## Crystals of four elements: volume per atom and transverse speed of sound

All values in the table below are results of calculations with PET-OMat-S+D3(BJ) in UPET 0.3.1. They give the volume per atom and transverse speed of sound of 17 crystals of four elements.

\begin{tabular}{lrrr}
\hline
crystal & structure & volume per atom (Å³) & transverse speed of sound (km/s) \\
\hline
Sc6AlInN8 & Pmmm & 11.087 & 5.4 \\
Sc4AlInN6 & Cmmm & 11.072 & 5.3 \\
Li2TaSbO6 & R3 & 10.472 & 4.1 \\
Al2Ga2BP5 & R3m & 18.439 & 4.0 \\
ZrTiCo2As2 & P-4m2 & 15.110 & 3.5 \\
Co4Sb3AsS4 & R3 & 15.511 & 3.5 \\
SrCa2MgSi2 & Pmc2\_1 & 25.517 & 3.1 \\
YAlIn2N4 & P1 & 14.720 & 3.0 \\
Al5Ga3Sb2As6 & Cm & 24.262 & 2.9 \\
AlInAsP & P3m1 & 24.078 & 2.7 \\
AlGaInAs3 & Pm & 24.637 & 2.6 \\
Mg2Ge2SbAs3 & C2 & 26.058 & 2.3 \\
Zn4Te2SeS & Pm & 24.579 & 2.1 \\
Cs2Ca2Br5Cl & I4/mmm & 35.867 & 1.9 \\
Cu2HgSiTe4 & Ama2 & 27.507 & 1.7 \\
Cd3Hg3Te4S2 & Pm & 31.689 & 1.4 \\
CdHg3Te3Se & Cm & 33.550 & 1.2 \\
\hline
\end{tabular}

The transverse speed of sound ranges from 1.2 km/s for CdHg3Te3Se to 5.4 km/s for Sc6AlInN8. Crystals with a higher transverse speed of sound tend to have a smaller volume per atom. An exception is Al2Ga2BP5 compared with YAlIn2N4. Although Al2Ga2BP5 has the higher transverse speed of sound, 4.0 km/s against 3.0 km/s, its volume per atom of 18.439 Å³ is larger than the 14.720 Å³ of YAlIn2N4. Likewise, SrCa2MgSi2 has a higher transverse speed of sound than AlInAsP, at 3.1 km/s compared with 2.7 km/s, but the volume per atom of SrCa2MgSi2 (25.517 Å³) is larger than that of AlInAsP (24.078 Å³). Averaged over the 3 crystals that contain nitrogen, the transverse speed of sound is 4.6 km/s, compared with 2.6 km/s for the others. It should be kept in mind that these calculations say nothing about whether all of the crystals can be made. Several of them exist only on paper.